# Computed Fermi velocity and mean nearest-neighbour distance for crystals of space group P4/mmm

The following table gives Fermi velocity and mean nearest-neighbour distance for 10 crystals of space group P4/mmm. The values were obtained with PW91, as implemented in SIESTA.

```
crystal	mean Fermi velocity (×10⁵ m/s)	mean nearest-neighbour distance (Å)
LuGaIn2	7.636	3.1517
LuIn2Si	7.394	3.0313
InCu	11.011	2.8810
TiAl	3.713	2.8236
TiGa	4.206	2.8169
TiCu	3.697	2.7194
ZnPd	11.241	2.6740
Ta2Cu	4.522	2.5995
TaVC2	5.147	2.1728
WO2F	6.042	1.9406
```

LuGaIn2 shows the largest mean nearest-neighbour distance in the table, 3.1517 Å, while WO2F shows the smallest, 1.9406 Å. In this table, the Fermi velocity and the mean nearest-neighbour distance show no clear relation.